Below are Young's modulus, mean nearest-neighbour distance and elastic constant C44 of 15 crystals of four elements. All values come from PET-OMAD-S+D3(BJ) calculations run in UPET. Some of these crystals exist only on paper, and the calculations do not tell which of them can be made.

```
crystal,Young's modulus (GPa),mean nearest-neighbour distance (Å),C44 (GPa)
LiAlSi2N4 (I-4),291.05,1.788,178
Y2Sc2AlN5 (R3m),331.12,2.241,139
B5SbAs2P2 (I-4m2),255.59,2.024,125
Mg2SiSnN4 (I-4),170.72,1.875,113
YAl2GaN4 (P-42m),122.68,1.958,50
Ga4SbAs2P (P-42m),94.93,2.412,49
WMoTe2S2 (P-6m2),121.36,2.553,32
Al4In3As4P3 (R3m),84.44,2.457,28
In4GeP2Te (I-42m),58.03,2.589,28
Zn6TeSe3S2 (P3m1),74.28,2.374,24
Zn5CdTe3Se3 (P3m1),56.58,2.494,18
Zn2Cd2TeS3 (P3m1),49.82,2.411,16
CsKPdF6 (F-43m),21.10,2.165,8
Cs2Sn2Br3Cl3 (P4mm),27.28,2.978,4
Rb2LuAgI6 (Fm-3m),15.47,3.124,4
```

In most cases a higher elastic constant C44 comes with a higher Young's modulus. Not every pair follows this. For LiAlSi2N4 the elastic constant C44 is 178 GPa, for Y2Sc2AlN5 it is 139 GPa, yet the Young's modulus of LiAlSi2N4, at 291.05 GPa, is lower than the 331.12 GPa of Y2Sc2AlN5. Of the entries, 4 contain nitrogen. Their elastic constant C44 averages 120 GPa, that of the others 31 GPa.